Aluminium vacancies: maximum atomic spin moment, outward shift of the neighbours and maximum gap near the Fermi level

Calculations with PBE in VASP supplied the maximum atomic spin moment, outward shift of the neighbours and maximum gap near the Fermi level for the 9 aluminium vacancies listed here.

```
crystal    crystal structure                                               defect  max. spin moment of an atom (μB)  mean outward shift of neighbours (Å)  max. gap near the Fermi level (eV)
AlIn2P3                 P3m1                         Al vacancy, cell of 23 atoms                               0.2                                 0.096                                0.66
Al5As4P                  R3m           Al vacancy (site 4 of 5), cell of 29 atoms                               0.1                                -0.171                                0.80
AlGa2N3                 P3m1           Al vacancy (site 2 of 2), cell of 35 atoms                               0.5                                 0.294                                1.34
Al2AsP                  P3m1  Al vacancy (next to 1 As and 3 P), cell of 35 atoms                               0.2                                -0.042                                1.68
AlGa3O6                   R3                         Al vacancy, cell of 39 atoms                               0.3                                 0.200                                2.76
MgAlGaO4                Imma                         Al vacancy, cell of 27 atoms                               0.4                                 0.252                                2.94
AlGaO3                   R32                         Al vacancy, cell of 39 atoms                               0.3                                 0.188                                3.51
Al3GaO6                   R3           Al vacancy (site 1 of 3), cell of 39 atoms                               0.4                                 0.166                                4.26
NaAlSi2O6               C2/c                         Al vacancy, cell of 39 atoms                               0.4                                 0.211                                5.11
```

As a rule, though not without exceptions, the maximum atomic spin moment rises with the outward shift of the neighbours. One departure from the rule concerns the Al vacancy in AlGa3O6 and the Al vacancy in Al3GaO6. Although the Al vacancy in AlGa3O6 has the larger outward shift of the neighbours (0.200 Å, compared with 0.166 Å), its maximum atomic spin moment of 0.3 μB is smaller than the 0.4 μB of the Al vacancy in Al3GaO6. A mean outward shift of the neighbours of -0.039 Å is found for the 3 entries that contain phosphorus, compared with 0.218 Å for the rest.